Calculated formation energy and Fermi velocity of crystals of space group P3m1

Table entries give the formation energy and Fermi velocity for 8 crystals of space group P3m1. These values come from PBE calculations carried out in SIESTA.

| crystal | formation energy (eV/atom) | mean Fermi velocity (×10⁵ m/s) |
|---|---|---|
| PdTeSe | -0.250 | 6.0 |
| TiAl2Ag | -0.053 | 2.3 |
| GaAuS2 | -0.245 | 2.2 |
| GaAuSe2 | -0.145 | 3.7 |
| InAuSb2 | 0.160 | 5.7 |
| NbGe2Sn | 0.521 | 2.9 |
| CuPtAsI | 0.008 | 4.0 |
| TiWN2 | -0.976 | 2.6 |

There is no discernible relation between the Fermi velocity and the formation energy in these data.